## Poisson's ratio, formation energy and longitudinal speed of sound for a set of crystals of four elements

The Poisson's ratio, formation energy and longitudinal speed of sound given here for 10 crystals of four elements are calculated values, obtained with LDA in VASP. It cannot be concluded from these calculations that all of the crystals can be made. Some exist only on paper.

| crystal | structure | Poisson's ratio | formation energy (eV/atom) | longitudinal speed of sound (km/s) |
|---|---|---|---|---|
| Li2TaNbN4 | C2/m | 0.22 | -1.308 | 6.47 |
| AlGaIn2As4 | Pmm2 | 0.28 | -0.281 | 4.63 |
| YScInN3 | Imm2 | 0.26 | -1.432 | 7.27 |
| Sc8AlInN10 | P2/m | 0.22 | -1.978 | 9.41 |
| GaInCu2O4 | P2/m | 0.36 | -1.489 | 5.92 |
| Ba2AgAuBi2 | P-6m2 | 0.27 | -0.754 | 3.02 |
| BaSrZr2O6 | Fm-3m | 0.26 | -3.673 | 7.27 |
| ScAl2InN4 | Pmmm | 0.23 | -1.164 | 8.92 |
| In5SbAs2P2 | I-4m2 | 0.30 | -0.160 | 4.22 |
| AlBAsN | R3m | 0.23 | -0.725 | 8.34 |

The 5 crystals that contain nitrogen have a mean Poisson's ratio of 0.23, against 0.29 for the remaining ones. In most cases, the Poisson's ratio is lower where the longitudinal speed of sound is higher. One departure is seen for GaInCu2O4, whose longitudinal speed of sound of 5.92 km/s is higher than the 3.02 km/s of Ba2AgAuBi2, while its Poisson's ratio of 0.36 is higher than the 0.27 of Ba2AgAuBi2. ScAl2InN4 and Li2TaNbN4 constitute a further case that runs counter to the tendency. The longitudinal speed of sound is higher for ScAl2InN4, at 8.92 km/s versus 6.47 km/s, whereas the Poisson's ratio is higher for ScAl2InN4 (0.23) than for Li2TaNbN4 (0.22).